Table of volume per atom, density and elastic constant C13 for crystals that contain barium

Scope: 10 crystals that contain barium. Quantities: volume per atom, density and elastic constant C13. Method: PET-MAD-S 1.6+D3(BJ), run in UPET. Mean atomic mass is derived from the formula, not from the calculations.

```
crystal       structure  volume per atom (Å³)  mean atomic mass (u)  density (g/cm³)  C13 (GPa)
BaZnPF           P4/nmm                 19.94                  63.2              5.3       41.1
Ba2SnPbF8          P4mm                 17.17                  62.7              6.1       29.9
Ba2Hf2N3F3        P-4m2                 15.35                  73.1              7.9       69.0
BaZnCl2F2          R-3m                 23.15                  51.9              3.7       22.4
Ba2Zr2N3F3        P-4m2                 15.68                  55.6              5.9       63.5
BaZnSbF          P4/nmm                 23.59                  85.9              6.0       34.9
BaCaNCl             R3m                 22.64                  56.7              4.2       31.1
Ba2ZrSnO6        P4/mmm                 14.37                  58.1              6.7       78.8
BaCd2SeC           P3m1                 23.35                  90.6              6.4       41.8
BaSrCa2N2Cl2        R3m                 21.62                  50.5              3.9       29.7
```

Sorting by density shows a tendency: a higher density is usually paired with a higher elastic constant C13. One exception is Ba2SnPbF8 against BaZnPF: Ba2SnPbF8 has the higher density (6.1 g/cm³ against 5.3 g/cm³), yet its elastic constant C13 is lower (29.9 GPa against 41.1 GPa). The 3 crystals that contain chlorine have a mean elastic constant C13 of 27.7 GPa. The others average 51.3 GPa. The elastic constant C13 ranges from 22.4 GPa for BaZnCl2F2 to 78.8 GPa for Ba2ZrSnO6.